Values of maximum zone-centre phonon frequency without LO shift and minimum direct gap were computed with PBE+D3(BJ) in VASP for 10 crystals with the rock-salt structure. They are listed below.

| crystal | max. phonon at Γ, no LO shift (cm⁻¹) | minimum direct gap (eV) |
|---|---|---|
| CsI | 62.4 | 3.978 |
| AgI | 69.7 | 2.519 |
| CsCl | 98.6 | 4.975 |
| AgCl | 116.1 | 3.070 |
| RbCl | 116.4 | 4.988 |
| LiI | 167.8 | 4.590 |
| LiBr | 186.8 | 5.245 |
| LiCl | 214.9 | 6.655 |
| ZnO | 234.7 | 2.116 |
| KH | 487.3 | 3.440 |

No clear relation between the minimum direct gap and the maximum zone-centre phonon frequency without LO shift can be seen in this table.